We calculated the longitudinal speed of sound, shear modulus and elastic constant C33 of 9 crystals of space group R3 that contain nitrogen. The method was PET-OMat-S+D3(BJ), and the program was UPET. The results are in the table.

| crystal | longitudinal speed of sound (km/s) | shear modulus (GPa) | C33 (GPa) |
|---|---|---|---|
| Si3Ge3N8 | 9.075 | 120.9 | 452 |
| AlGa4InN6 | 7.184 | 100.0 | 330 |
| Hf3Si3N8 | 5.890 | 81.3 | 371 |
| Zr3Si3N8 | 7.269 | 75.3 | 343 |
| Sc2AlN3 | 8.073 | 61.9 | 143 |
| Zr3Ge3N8 | 4.805 | 54.7 | 220 |
| Ge3Sn3N8 | 5.566 | 52.7 | 265 |
| Y2GaN3 | 5.824 | 38.8 | 144 |
| Y4AlGaN6 | 5.940 | 36.4 | 127 |

We saw a tendency in the table. Where the elastic constant C33 was higher, the shear modulus was mostly higher too. The tendency failed for Ge3Sn3N8 and Sc2AlN3. Ge3Sn3N8 had a higher elastic constant C33 (265 GPa against 143 GPa). But its shear modulus of 52.7 GPa was lower than the 61.9 GPa of Sc2AlN3. The 3 crystals that contain silicon had a mean shear modulus of 92.5 GPa. The others averaged 57.4 GPa.